Crystals of space group R-3m: elastic constant C12, elastic constant C33 and volume per atom

The table below lists the elastic constant C12, elastic constant C33 and volume per atom of 12 crystals of space group R-3m, calculated with PET-MAD-S 1.6 in UPET.

```
crystal     C12 (GPa)  C33 (GPa)  volume per atom (Å³)
Zr2Mo2C3N       192.9      395.1                 11.57
Mo2P2O          175.7      353.9                 18.11
Ta3WC4          160.1      407.4                 10.90
HfV3N4          155.2      386.5                  9.42
Zn4GaAgOs2      151.9      273.5                 14.08
Zr2HfTa2N5      151.5      340.8                 11.44
Ta2Nb3C5        130.2      344.6                 11.25
Ga2CS            81.7      309.4                 13.06
Ag4AsBr          41.4       30.8                 22.41
MgAl             33.0      110.0                 18.80
Ti3PtS8          27.9       95.7                 19.68
Cs3RbI2Br2        4.7       12.2                 51.39
```

The data suggest that elastic constant C33 and elastic constant C12 are linked, in the sense that a higher elastic constant C12 is mostly found together with a higher elastic constant C33. A counterexample is provided by Ta2Nb3C5 and Zn4GaAgOs2. The former has the higher elastic constant C33, 344.6 GPa as opposed to 273.5 GPa, but the lower elastic constant C12, 130.2 GPa as opposed to 151.9 GPa. Taken as a group, the 3 crystals that contain nitrogen have a mean elastic constant C12 of 166.5 GPa, against 89.6 GPa for the rest of the table. Among the entries, Zr2Mo2C3N has the highest elastic constant C12, at 192.9 GPa, and Cs3RbI2Br2 has the lowest elastic constant C12, at 4.7 GPa.